## Crystals of space group I4_1/amd: calculated volume per atom, formation energy and maximum atomic spin moment

The table below lists the volume per atom, formation energy and maximum atomic spin moment of 10 crystals of space group I4_1/amd, calculated at the PBE+U level with VASP 6.6.1. Unlike the other columns, the mean atomic mass was obtained from the formula rather than from the calculations.

| crystal | volume per atom (Å³) | mean atomic mass (u) | formation energy (eV/atom) | max. spin moment of an atom (μB) |
|---|---|---|---|---|
| EuZn8Cd3 | 18.7 | 84.4 | -0.14 | 6.7 |
| GdAu9Si2 | 18.9 | 165.5 | -0.17 | 6.9 |
| EuCo9Si2 | 12.4 | 61.5 | -0.19 | 6.7 |
| GdNi9Ge2 | 12.8 | 69.2 | -0.33 | 6.9 |
| GdMgGe2 | 21.8 | 81.7 | -0.46 | 6.9 |
| GeFe2O4 | 11.1 | 35.5 | -1.83 | 3.7 |
| V2SbO5 | 14.3 | 38.0 | -2.01 | 1.9 |
| Cr2Hg2OF6 | 14.6 | 57.7 | -2.21 | 3.3 |
| V2InO4 | 12.3 | 40.1 | -2.22 | 2.3 |
| MgCr2O4 | 10.8 | 27.5 | -2.63 | 2.9 |

In general, a higher formation energy goes along with a higher mean atomic mass in this set. Not all pairs follow the trend. For EuCo9Si2, the formation energy is higher than for GdMgGe2 (-0.19 eV/atom against -0.46 eV/atom), while the mean atomic mass of EuCo9Si2 (61.5 u) is lower than that of GdMgGe2 (81.7 u). The highest formation energy in the table is found for EuZn8Cd3, at -0.14 eV/atom, and the lowest for MgCr2O4, at -2.63 eV/atom.